Calculated lattice parameter a and band gap of crystals of space group P-3m1

Here we collect the lattice parameter a and band gap of 6 crystals of space group P-3m1. The values come from calculations with r2SCAN+rVV10, run in the unnamed plane-wave code. The mean atomic mass comes from the chemical formula, not from the calculations.

```json
[
  {"crystal": "Li2O", "a (Å)": 3.07, "band gap (eV)": 2.40, "mean atomic mass (u)": 9.96},
  {"crystal": "MgO2H2", "a (Å)": 3.13, "band gap (eV)": 5.25, "mean atomic mass (u)": 11.66},
  {"crystal": "CuI", "a (Å)": 4.09, "band gap (eV)": 2.09, "mean atomic mass (u)": 95.22},
  {"crystal": "NiTe2", "a (Å)": 3.85, "band gap (eV)": 0.00, "mean atomic mass (u)": 104.63},
  {"crystal": "La2PI2", "a (Å)": 4.32, "band gap (eV)": 0.00, "mean atomic mass (u)": 112.52},
  {"crystal": "W2C", "a (Å)": 3.04, "band gap (eV)": 0.00, "mean atomic mass (u)": 126.56}
]
```

The band gap and the mean atomic mass tend to move in opposite directions. A larger band gap usually goes with a lower mean atomic mass. MgO2H2 and Li2O break the pattern. The band gap is 5.25 eV for MgO2H2 and 2.40 eV for Li2O. The mean atomic mass is 11.66 u for MgO2H2 and 9.96 u for Li2O, so that of MgO2H2 is higher.